Table of maximum zone-centre phonon frequency without LO shift, mean nearest-neighbour distance and density for crystals that contain mercury

The table below gives the maximum zone-centre phonon frequency without LO shift, mean nearest-neighbour distance and density of 14 crystals that contain mercury, calculated with PBE in VASP. The mean atomic mass in the table is not a calculated result. It follows directly from the chemical formula.

| crystal | max. phonon at Γ, no LO shift (cm⁻¹) | mean nearest-neighbour distance (Å) | mean atomic mass (u) | density (g/cm³) |
|---|---|---|---|---|
| HgTe (zinc blende) | 96.83 | 2.882 | 164.09 | 7.39 |
| Ag3Hg (Cu3Au type) | 133.13 | 2.992 | 131.05 | 11.49 |
| MnHgSi (half-Heusler) | 194.32 | 2.709 | 94.54 | 7.69 |
| Hg2SeS (P-4m2) | 209.13 | 2.637 | 128.05 | 7.36 |
| CdHg2Te2S (P3m1) | 222.22 | 2.735 | 133.47 | 6.69 |
| HgSe2 (Pa-3) | 251.93 | 2.555 | 119.51 | 7.35 |
| Cs2CdHgCl6 (Fm-3m) | 256.47 | 2.892 | 79.15 | 4.25 |
| ZnHgSeS (P3m1) | 274.06 | 2.484 | 94.25 | 6.21 |
| Zn2Hg2SeS3 (Pm) | 293.54 | 2.451 | 88.39 | 6.05 |
| Hg2SnF6 (P-31m) | 296.53 | 2.367 | 70.43 | 6.61 |
| HgS (P3_221) | 337.11 | 2.382 | 116.33 | 6.89 |
| LiHgSi12 (P6/mmm) | 568.07 | 2.425 | 38.90 | 2.16 |
| Na2HgO2 (I4/mmm) | 596.08 | 2.150 | 55.71 | 5.70 |
| HgPb2TeO6 (Fm-3m) | 688.33 | 2.189 | 83.86 | 9.21 |

A higher mean atomic mass usually goes with a higher density in this table. This is a tendency, and it has exceptions. CdHg2Te2S and HgPb2TeO6 run against this: CdHg2Te2S has the higher mean atomic mass (133.47 u against 83.86 u), yet its density is lower (6.69 g/cm³ against 9.21 g/cm³). Although the atoms of CdHg2Te2S are heavier than those of HgPb2TeO6, CdHg2Te2S is the less dense of the two. This comes from the volume per atom: 33.1 Å³ for CdHg2Te2S against 15.1 Å³ for HgPb2TeO6. Since density is mass per volume, the larger volume outweighs the larger mass.